**Maximum atomic spin moments of crystals that contain platinum**

Below are calculated values of maximum atomic spin moments for 10 crystals that contain platinum. The calculations used WC in SIESTA 5.4.2. Structures were relaxed beforehand with PBEsol. Mean atomic masses are taken from the formulas.

| crystal | mean atomic mass (u) | max. spin moment of an atom (μB) |
|---|---|---|
| Fe7CoNi5Pt (P4mm) | 67.0 | 2.7 |
| Al3CoPtRu (P4mm) | 72.7 | 0.3 |
| Fe2Ni5Pt (Cmmm) | 75.0 | 2.9 |
| FeNi6Pt (Fm-3m) | 75.4 | 3.0 |
| Fe9CoPt2 (C2/m) | 79.3 | 2.7 |
| Fe6Co2NiPt3 (Amm2) | 91.4 | 2.8 |
| Ni2Pt (CdI2 type) | 104.2 | 0.7 |
| CrPtTe2 (P-3m1) | 125.6 | 3.4 |
| CoPt (P4/mmm) | 127.0 | 1.6 |
| Co3Pt2Re3 (Amm2) | 140.7 | 1.4 |

These data show no clear trend of mean atomic mass with maximum atomic spin moment.